Crystals that contain arsenic: computed longitudinal speed of sound and effective electron mass

The table below covers 7 crystals that contain arsenic. Its columns give the longitudinal speed of sound and effective electron mass. None of these values was measured. They come from PBE calculations in CP2K 2026.2.

```
crystal     structure  longitudinal speed of sound (km/s)  electron mass (mₑ)
Al4Sb3As          R3m                                4.88                0.09
Al2SbAs         P-4m2                                5.14                0.11
Al4SbAs3        P-43m                                5.44                0.13
B3BiSbAs         P3m1                                5.47                0.16
RuOsAs4          P2/m                                5.68                0.32
Al6SbAs3P2       P31m                                6.02                0.16
Al4AsP3         P-4m2                                7.26                0.32
```

In most cases a higher longitudinal speed of sound goes with a larger effective electron mass. Take Al6SbAs3P2 and RuOsAs4. The longitudinal speed of sound of Al6SbAs3P2 is higher, 6.02 km/s against 5.68 km/s. But its effective electron mass is smaller, 0.16 mₑ against 0.32 mₑ. The longitudinal speed of sound spans a range from 4.88 km/s for Al4Sb3As to 7.26 km/s for Al4AsP3.